Consider the 13 crystals of space group Cmmm in the table below, whose transverse speed of sound, Young's modulus and volume per atom have been obtained from PBEsol calculations run in the unnamed plane-wave code.

| crystal | transverse speed of sound (km/s) | Young's modulus (GPa) | volume per atom (Å³) |
|---|---|---|---|
| SnPb5Se2S4 | 2.0 | 78 | 26.223 |
| Mo5B6 | 4.9 | 508 | 9.727 |
| TaMoO4 | 3.7 | 299 | 11.284 |
| TiTa | 2.0 | 118 | 17.037 |
| ThTiB4 | 4.8 | 432 | 11.162 |
| CaSnS2 | 2.9 | 84 | 23.125 |
| Hf4C3O | 3.7 | 428 | 12.076 |
| Mo4C3 | 4.6 | 490 | 10.961 |
| GaMoO4 | 4.3 | 289 | 10.419 |
| Cs2PtI2Cl2 | 1.1 | 14 | 39.721 |
| TiSnO4 | 4.2 | 259 | 11.260 |
| Ba2Cu3O5 | 2.8 | 123 | 14.615 |
| TiIrO4 | 3.5 | 266 | 10.511 |

The Young's modulus ranges from 14 GPa for Cs2PtI2Cl2 up to 508 GPa for Mo5B6. There is a general tendency for the Young's modulus to be higher in crystals whose transverse speed of sound is higher, even if not every pair follows it.

A case that runs against it is GaMoO4, whose transverse speed of sound of 4.3 km/s exceeds the 3.7 km/s of Hf4C3O, while its Young's modulus of 289 GPa is lower than the value for Hf4C3O, 428 GPa. The 4 crystals that contain molybdenum have a mean Young's modulus of 396 GPa, while the others average 200 GPa.